# Data set on crystals that contain lead: mean nearest-neighbour distance and formation energy

Calculated values of mean nearest-neighbour distance and formation energy are given for 7 crystals that contain lead. All calculations were carried out in GPAW 26.7.0 at the PBE level.

| crystal | mean nearest-neighbour distance (Å) | formation energy (eV/atom) |
|---|---|---|
| PbICl (half-Heusler) | 3.2685 | -0.8996 |
| Pb8Se5S3 (C2/m) | 3.0396 | -0.5528 |
| Pb2SeS (R-3m) | 3.0326 | -0.5523 |
| HgPbTeSe (Pmm2) | 2.8443 | -0.2240 |
| Ta6GaPb (Pm-3) | 2.6916 | 0.1221 |
| Ge5Pb3 (P3m1) | 2.6413 | 0.2123 |
| Mo6SnPb (Pm-3) | 2.6203 | 0.2335 |

Of the crystals listed, PbICl has the largest mean nearest-neighbour distance, 3.2685 Å, and Mo6SnPb has the smallest mean nearest-neighbour distance, 2.6203 Å. For all crystals listed, the sequence by formation energy is the sequence by mean nearest-neighbour distance reversed, entry for entry.